Table of density of states near the Fermi level, lattice parameter a and formation energy for crystals of space group Pmmm that contain silicon

The table lists the density of states near the Fermi level, lattice parameter a and formation energy of 11 crystals of space group Pmmm that contain silicon, calculated with r2SCAN in the unnamed plane-wave code.

```
crystal     DOS within 0.2 eV of the Fermi level (states/eV per atom)  a (Å)  formation energy (eV/atom)
Ta3NbSi4                                                        0.370  3.556                       -0.26
NbVSi2                                                          0.605  3.417                       -0.29
HfTi2VSi4                                                       0.542  3.595                       -0.42
HfTi2TaSi4                                                      0.529  3.651                       -0.42
Ti3MoSi4                                                        0.544  3.521                       -0.42
ZrTi2VSi4                                                       0.537  3.608                       -0.44
HfTi2NbSi4                                                      0.539  3.656                       -0.45
HfTiSi2                                                         0.454  3.760                       -0.46
Ti3NbSi4                                                        0.579  3.580                       -0.48
Ti2SiGe                                                         0.534  3.652                       -0.49
ZrTi3Si4                                                        0.496  3.745                       -0.52
```

On the whole, the formation energy is lower where the lattice parameter a is larger. Against this tendency, HfTi2TaSi4 has a larger lattice parameter a than Ti3NbSi4 (3.651 Å against 3.580 Å) and still a higher formation energy (-0.42 eV/atom against -0.48 eV/atom). Likewise, HfTiSi2 does not fit the pattern when set beside Ti2SiGe. Its lattice parameter a is larger (3.760 Å against 3.652 Å), yet the formation energy of HfTiSi2 is higher than that of Ti2SiGe, -0.46 eV/atom against -0.49 eV/atom. Looking at the lattice parameter a column, the largest value belongs to HfTiSi2 (3.760 Å) and the smallest to NbVSi2 (3.417 Å). The series HfTi2VSi4 3.595 Å, HfTi2NbSi4 3.656 Å, HfTi2TaSi4 3.651 Å replaces one element by the next in its group, yet the lattice parameter a rises at some steps and falls at others. The 3 crystals that contain vanadium have a mean lattice parameter a of 3.540 Å. For the others, the mean is 3.640 Å.